Using the unnamed code at the PBEsol level, we calculated the defect formation energy and maximum shift of a host atom of 8 copper interstitials in crystals that contain oxygen. The results are tabulated below.

```
crystal     crystal structure                             defect  defect formation energy (eV)  max. shift of a host atom (Å)
Os3Sn15O14                 Cm  Cu interstitial, cell of 33 atoms                           2.3                          0.253
WO3                    P4/nmm  Cu interstitial, cell of 33 atoms                           1.5                          0.065
Ba2NbFeO6              P4/mmm  Cu interstitial, cell of 31 atoms                           4.0                          0.456
MoO3                ReO3 type  Cu interstitial, cell of 33 atoms                           0.3                          0.040
Cu6SnO8                 Fm-3m  Cu interstitial, cell of 31 atoms                           2.0                          0.078
SnSiO4                 C222_1  Cu interstitial, cell of 25 atoms                           1.8                          0.247
K2CO3                    C2/c  Cu interstitial, cell of 37 atoms                           4.1                          1.394
Sc2TiSiO7                  Cm  Cu interstitial, cell of 34 atoms                           3.3                          0.884
```

The Cu interstitial in K2CO3 tops the table for defect formation energy with 4.1 eV, while the Cu interstitial in MoO3 comes last with 0.3 eV. On the whole, the maximum shift of a host atom tends to rise with the defect formation energy. Compare the Cu interstitial in Ba2NbFeO6 with the Cu interstitial in Sc2TiSiO7: the former has the higher defect formation energy, at 4.0 eV against 3.3 eV, but its maximum shift of a host atom of 0.456 Å is smaller than the 0.884 Å of the Cu interstitial in Sc2TiSiO7. Only neutral defects are considered, and atoms added or removed are exchanged with the pure elements.